Volume per atom, Young's modulus, elastic constant C11 and formation energy of crystals of space group R3m that contain antimony

All volume per atom, Young's modulus, elastic constant C11 and formation energy values in the following table come from PET-OMAD-S calculations in UPET. The table covers 14 crystals of space group R3m that contain antimony. Whether all of these crystals can be made is not something these calculations show. Some of them exist only on paper.

| crystal | volume per atom (Å³) | Young's modulus (GPa) | C11 (GPa) | formation energy (eV/atom) |
|---|---|---|---|---|
| Ga2In3Sb4N | 27.946 | 45 | 68 | 0.08 |
| Ca4In4SbAs3 | 27.574 | 73 | 75 | -0.62 |
| GaIn6Sb7 | 33.776 | 55 | 75 | -0.07 |
| Ga3In4Sb7 | 31.992 | 58 | 78 | -0.08 |
| Ga2In3Sb4As | 30.856 | 57 | 78 | -0.10 |
| GaIn4Sb3As2 | 30.815 | 56 | 78 | -0.11 |
| Ga2In3Sb4P | 30.185 | 59 | 79 | -0.10 |
| Ga3InSb3P | 27.612 | 66 | 90 | -0.12 |
| In8SbAs4P3 | 27.890 | 68 | 96 | -0.17 |
| In3B4Sb4As3 | 21.800 | 65 | 98 | 0.31 |
| Al2Ga3Sb3P2 | 24.987 | 77 | 104 | -0.23 |
| Ga5Sb2As2P | 24.393 | 83 | 106 | -0.21 |
| AgSbSeS | 21.465 | 57 | 107 | -0.18 |
| AlBSbP | 19.204 | 131 | 163 | -0.09 |

The elastic constant C11 ranges from 68 GPa for Ga2In3Sb4N up to 163 GPa for AlBSbP. As a rule, where the volume per atom is larger, the elastic constant C11 is lower. Not every pair fits. The elastic constant C11 of Ga3In4Sb7 is higher than that of Ga2In3Sb4N (78 GPa against 68 GPa), although the volume per atom of Ga3In4Sb7 is larger (31.992 Å³ against 27.946 Å³).